**Crystals of space group P3m1 compared by minimum direct gaps**

This table summarises the minimum direct gaps of 15 crystals of space group P3m1. The values are not measured but were calculated with LDA in SIESTA. These calculations start from structures that had already been relaxed with PBE. Unlike the other quantities, the mean atomic mass is not calculated but derived from the chemical formula.

| crystal | mean atomic mass (u) | minimum direct gap (eV) |
|---|---|---|
| TiSi2C3 | 23.34 | 1.1 |
| NaLiS2 | 23.51 | 0.9 |
| TiSiC2 | 24.99 | 1.3 |
| KLiS2 | 27.54 | 1.0 |
| Sc2GaN3 | 33.61 | 2.0 |
| HfSi4C5 | 35.09 | 1.0 |
| RbLiS2 | 39.13 | 0.9 |
| Zn5CdO6 | 44.61 | 0.2 |
| Al2Ga3In3N8 | 44.98 | 0.5 |
| Zn3SnO4 | 47.36 | 0.7 |
| CsLiS2 | 50.99 | 1.0 |
| ZrHfSnO6 | 53.82 | 2.8 |
| Zn2CdS3 | 56.56 | 1.3 |
| Al2GaSb3 | 81.49 | 0.3 |
| MgCdTe2 | 97.98 | 1.1 |

The table offers no clear connection between the minimum direct gap of a crystal and its mean atomic mass. In the series NaLiS2 0.9 eV, KLiS2 1.0 eV, RbLiS2 0.9 eV, CsLiS2 1.0 eV, a single element is replaced by the next one down its group, but the minimum direct gap neither rises nor falls consistently. The minimum direct gap ranges from 0.2 eV for Zn5CdO6 to 2.8 eV for ZrHfSnO6.